Survey of surface energy and mean nearest-neighbour distance in films that contain potassium

We ran PET-OMat-S calculations in UPET for 12 films that contain potassium. The table gives the resulting surface energy and mean nearest-neighbour distance for each of them.

| crystal | crystal structure | film | surface energy (J/m²) | mean nearest-neighbour distance (Å) |
|---|---|---|---|---|
| KYS2(11-20) | R-3m | 8.1 Å | 0.609 | 2.767 |
| KMgSb(100) | P4/nmm | 9.7 Å | 0.390 | 3.076 |
| KNi2Se2(101) | I4/mmm | 11.1 Å | 0.297 | 2.532 |
| KMgAs(11-20) | P6_3mc | 8.9 Å | 0.276 | 2.818 |
| KSb2(010) | C2/m | 8.4 Å | 0.275 | 3.100 |
| KNaTe(001) | Pnma | 14.1 Å | 0.261 | 3.212 |
| K3I2Br(10-10) | P-3m1 | 12.9 Å | 0.242 | 3.341 |
| KCl(110) | CsCl type | 10.9 Å | 0.181 | 3.280 |
| Cs2KScCl6(110) | Fm-3m | 7.8 Å | 0.149 | 2.763 |
| CsKBr2(11-20) | R-3m | 5.0 Å | 0.141 | 3.245 |
| KBr(001) | rock salt | 6.7 Å | 0.099 | 3.306 |
| RbKIBr(110) | P4/mmm | 14.1 Å | 0.082 | 3.505 |

RbKIBr(110) stands out with the largest mean nearest-neighbour distance in the table (3.505 Å), and KNi2Se2(101) has the smallest mean nearest-neighbour distance (2.532 Å). As a rule, though not without exceptions, a crystal with a larger mean nearest-neighbour distance in this table has a lower surface energy. Compare KSb2(010) with Cs2KScCl6(110): the mean nearest-neighbour distance is larger for KSb2(010) (3.100 Å against 2.763 Å), while the surface energy is higher (0.275 J/m² against 0.149 J/m²). K3I2Br(10-10) does not follow the tendency either. Its mean nearest-neighbour distance of 3.341 Å is larger than the 3.245 Å of CsKBr2(11-20), while its surface energy of 0.242 J/m² is higher than that of CsKBr2(11-20), which is 0.141 J/m².